Below are the density and mean nearest-neighbour distance for 13 crystals of space group Pmm2, calculated with r2SCAN as implemented in VASP.

| crystal | density (g/cm³) | mean nearest-neighbour distance (Å) |
|---|---|---|
| ZrSnPb2O6 | 8.400 | 2.110 |
| ScCuTeO | 5.697 | 2.195 |
| GeSn6C5 | 6.566 | 2.230 |
| HfAlCoCu | 9.532 | 2.463 |
| Ga3InAs4 | 5.370 | 2.476 |
| Ga2SbP | 4.995 | 2.488 |
| CrFeNiPt | 11.657 | 2.511 |
| CuRu3 | 11.568 | 2.582 |
| AlGaIn2Sb2As2 | 5.204 | 2.587 |
| CaMgAsCl | 2.981 | 2.636 |
| Cu5AuSn2 | 10.415 | 2.637 |
| Pd12Sn3Sb | 11.308 | 2.786 |
| Pb2SeS | 7.697 | 2.956 |

Comparing the mean nearest-neighbour distance with the density row by row, no consistent pattern shows up. The 3 crystals that contain arsenic have a mean density of 4.518 g/cm³, against 8.784 g/cm³ for the rest.